Every value in the table below is a calculated one: FLEUR MaX-R8.1 was used with PBEsol to obtain the density of states near the Fermi level and maximum atomic spin moment of 13 crystals of two elements.

| crystal | structure | DOS within 0.2 eV of the Fermi level (states/eV per atom) | max. spin moment of an atom (μB) |
|---|---|---|---|
| MnCd2 | P4/mmm | 0.69 | 3.3 |
| GdS | rock salt | 0.76 | 6.8 |
| FeNi | WC type | 0.93 | 2.4 |
| CoAg3 | Pmm2 | 0.98 | 1.8 |
| Co2Ni | P4/nmm | 1.08 | 1.7 |
| Fe3Ni2 | R-3m | 1.15 | 2.6 |
| Mn3Ge | P6_3/mmc | 1.30 | 1.4 |
| TiFe3 | Cu3Au type | 1.35 | 1.4 |
| Fe3Ni | Cu3Au type | 1.46 | 1.8 |
| Mn3Ga | P6_3/mmc | 1.50 | 1.0 |
| LaCo5 | P6/mmm | 1.56 | 1.5 |
| V3Ga | Pm-3n | 1.85 | 0.0 |
| PrO2 | fluorite | 2.59 | 1.2 |

PrO2 stands out with the highest density of states near the Fermi level in the table (2.59 states/eV per atom), while the lowest density of states near the Fermi level belongs to MnCd2 (0.69 states/eV per atom). Crystals with a higher density of states near the Fermi level tend to have a smaller maximum atomic spin moment, although the trend is not strict. Not every pair follows this pattern. Compare Fe3Ni2 and CoAg3: Fe3Ni2 has the higher density of states near the Fermi level, 1.15 states/eV per atom to 0.98 states/eV per atom, and still its maximum atomic spin moment, 2.6 μB, is larger than the 1.8 μB of CoAg3.